Crystals of space group P-43m compared by minimum optical phonon frequency, maximum zone-centre phonon frequency without LO shift and shear modulus

We calculate the minimum optical phonon frequency, maximum zone-centre phonon frequency without LO shift and shear modulus of 16 crystals of space group P-43m with LDA in GPAW and collect the values in the table below.

\begin{tabular}{lrrr}
\hline
crystal & min. optical phonon at Γ (cm⁻¹) & max. phonon at Γ, no LO shift (cm⁻¹) & shear modulus (GPa) \\
\hline
SnC7 & 311.3 & 1183.6 & 218.78 \\
InB3N4 & 278.3 & 1018.2 & 160.55 \\
Al4AsP3 & 115.3 & 430.1 & 45.65 \\
Si7Ge & 111.4 & 503.0 & 61.82 \\
Al4As3P & 96.0 & 401.9 & 42.66 \\
TiSi3Ge4 & 67.6 & 371.3 & 20.76 \\
Cu3PSe4 & 61.6 & 313.9 & 24.81 \\
Cu3AsSe4 & 59.3 & 227.9 & 20.79 \\
TaSi3Ge4 & 56.0 & 363.4 & 24.39 \\
In4SbP3 & 54.6 & 303.9 & 29.81 \\
Na2Zn3Te4 & 54.6 & 282.5 & 7.97 \\
Na2Mg3Te4 & 53.3 & 282.1 & 8.44 \\
NbAg3S4 & 52.5 & 389.7 & 16.02 \\
Cu3SbTe4 & 47.3 & 172.1 & 22.75 \\
Na2Cd3Te4 & 38.0 & 236.4 & 8.86 \\
Na2Ca3Te4 & 36.4 & 233.6 & 5.19 \\
\hline
\end{tabular}

A higher minimum optical phonon frequency tends to go with a higher shear modulus. Compare TiSi3Ge4 with In4SbP3: TiSi3Ge4 has the higher minimum optical phonon frequency (67.6 cm⁻¹ versus 54.6 cm⁻¹) but the lower shear modulus (20.76 GPa versus 29.81 GPa). The shear modulus peaks at 218.78 GPa for SnC7 and bottoms out at 5.19 GPa for Na2Ca3Te4.